## Crystals of space group R-3m that contain iodine: calculated band gap and mean nearest-neighbour distance

The band gap and mean nearest-neighbour distance of 10 crystals of space group R-3m that contain iodine were obtained from PBEsol calculations performed with VASP 6.6.1 and are collected in the table. Unlike the other quantities, the mean atomic mass follows from the composition alone and was not obtained from the calculations.

| crystal | mean atomic mass (u) | band gap (eV) | mean nearest-neighbour distance (Å) |
|---|---|---|---|
| K4PI | 52.38 | 0.00 | 3.24 |
| NaIF2 | 46.97 | 2.43 | 2.11 |
| RbIF2 | 62.59 | 2.53 | 2.26 |
| Au2S3I | 102.84 | 0.00 | 2.53 |
| CsIF2 | 74.45 | 2.49 | 2.31 |
| SrPbI2F2 | 97.77 | 2.38 | 2.83 |
| SrCdI2F2 | 81.97 | 2.15 | 2.71 |
| KIF2 | 51.00 | 2.58 | 2.21 |
| Ba2IN | 103.89 | 0.99 | 3.01 |
| Ni2PI | 68.81 | 0.00 | 2.40 |

Descending one group in the series NaIF2 2.43 eV, KIF2 2.58 eV, RbIF2 2.53 eV, CsIF2 2.49 eV, with all other elements unchanged, the band gap is not altered in a consistent direction. A larger mean nearest-neighbour distance is, in most cases, accompanied by a smaller band gap.

A departure from this tendency is seen for SrPbI2F2 and Ni2PI. Although the mean nearest-neighbour distance of SrPbI2F2 (2.83 Å) is larger than that of Ni2PI (2.40 Å), its band gap is larger, at 2.38 eV against 0.00 eV. The mean band gap is 2.43 eV for the 6 crystals that contain fluorine and 0.25 eV for those that do not. Band gaps calculated with PBEsol are usually smaller than measured ones.